## Band gap and effective hole mass across crystals that contain germanium

Calculations with PBEsol, run in VASP 6.6.1, supply the band gap and effective hole mass of the 7 crystals that contain germanium in the table.

\begin{tabular}{lrrr}
\hline
crystal & structure & band gap (eV) & hole mass (mₑ) \\
\hline
CsGeI2Cl & Pmm2 & 0.7 & 0.093 \\
Ge2Bi2Se5 & Cm & 0.3 & 0.258 \\
Ge3Sn3N8 & Imm2 & 0.5 & 0.752 \\
SiGe2Sn3N8 & C2 & 0.8 & 1.424 \\
HfSi2GeO8 & Pm & 1.9 & 1.583 \\
WGePbO6 & P2 & 3.4 & 2.906 \\
GeSnO4 & P312 & 2.4 & 3.251 \\
\hline
\end{tabular}

Of all entries, GeSnO4 shows the largest effective hole mass (3.251 mₑ), while CsGeI2Cl shows the smallest (0.093 mₑ). The table shows a tendency for the effective hole mass to increase along with the band gap.

CsGeI2Cl and Ge2Bi2Se5 run against this trend: CsGeI2Cl has the larger band gap (0.7 eV against 0.3 eV), yet its effective hole mass is smaller, 0.093 mₑ against 0.258 mₑ. Of the crystals in the table, 3 contain oxygen. Their mean effective hole mass is 2.580 mₑ, against 0.632 mₑ for the remainder.

As a rule, PBEsol underestimates band gaps compared with measurement. These calculations leave open whether every crystal listed here can be made. Some exist only on paper.